Ionisation energy and band gap of single layers: calculated values

The table below gives the ionisation energy and band gap of 8 single layers, calculated with PBEsol in Quantum ESPRESSO. All structures had first been relaxed with rev-vdW-DF2, and the calculations were made on those.

| crystal | ionisation energy (eV) | band gap (eV) |
|---|---|---|
| PbBr2 | 7.0 | 2.756 |
| BN | 5.9 | 4.635 |
| SnO | 5.5 | 2.962 |
| GeBi2Te4 | 5.2 | 0.944 |
| GeS | 5.0 | 1.556 |
| GeSnS2 | 4.9 | 0.935 |
| GeSnSe2 | 4.8 | 0.778 |
| PbO | 4.7 | 2.649 |

Of the crystals in the table, PbBr2 has the highest ionisation energy, at 7.0 eV, and PbO has the lowest ionisation energy, at 4.7 eV. There is a general tendency for the band gap to be larger where the ionisation energy is higher. An exception can be seen in GeBi2Te4, whose ionisation energy (5.2 eV) is higher than that of PbO (4.7 eV), while its band gap (0.944 eV) is smaller than that of PbO (2.649 eV). The 4 crystals that contain germanium have a mean ionisation energy of 5.0 eV, the others one of 5.8 eV.